# Point defects in crystals that contain titanium and their calculated defect formation energy, maximum shift of a host atom and density of states near the Fermi level

Listed below are the defect formation energy, maximum shift of a host atom and density of states near the Fermi level of 8 point defects in crystals that contain titanium, as calculated using PBEsol and the VASP 6.6.1 code.

| crystal | crystal structure | defect | defect formation energy (eV) | max. shift of a host atom (Å) | DOS within 0.4 eV of the Fermi level (states/eV per atom) |
|---|---|---|---|---|---|
| Ti2CuW2 | Cm | W vacancy (site 2 of 2), cell of 24 atoms | 2.05 | 0.2 | 1.1 |
| ZrTiPd2Si4 | Pm | Zr-on-Pd antisite (7-fold site), cell of 32 atoms | -0.57 | 0.1 | 0.5 |
| Na2TiCuS4 | P-6m2 | Cu-on-S antisite (next to 3 Cu), cell of 32 atoms | 2.98 | 0.6 | 0.5 |
| Ti2SnB | P6_3/mmc | Ti interstitial, cell of 33 atoms | 4.26 | 0.8 | 0.5 |
| ZrTiN2 | P4/mmm | Zr vacancy, +1.5% biaxial strain in the (001) plane, cell of 31 atoms | 4.36 | 0.1 | 0.4 |
| Li3Ti8O16 | P-4m2 | O vacancy (site 4 of 4), cell of 26 atoms | 6.12 | 0.1 | 0.4 |
| Ti2InN3 | P-3m1 | In-on-Ti antisite, cell of 24 atoms | 5.52 | 0.1 | 0.3 |
| TiMoN2 | Pmm2 | Mo-on-Ti antisite, cell of 32 atoms | 2.33 | 0.0 | 0.2 |

The density of states near the Fermi level ranges from 0.2 states/eV per atom for the Mo-on-Ti antisite in TiMoN2 to 1.1 states/eV per atom for the W vacancy in Ti2CuW2. There is a tendency for the density of states near the Fermi level to increase along with the maximum shift of a host atom: crystals with a larger maximum shift of a host atom mostly have a higher density of states near the Fermi level. Not all crystals follow this pattern. The maximum shift of a host atom is larger for the Ti interstitial in Ti2SnB (0.8 Å) than for the W vacancy in Ti2CuW2 (0.2 Å), whereas the density of states near the Fermi level of the Ti interstitial in Ti2SnB (0.5 states/eV per atom) is lower than that of the W vacancy in Ti2CuW2 (1.1 states/eV per atom). All defects are neutral, and their energies refer to the exchange of atoms with the pure elements.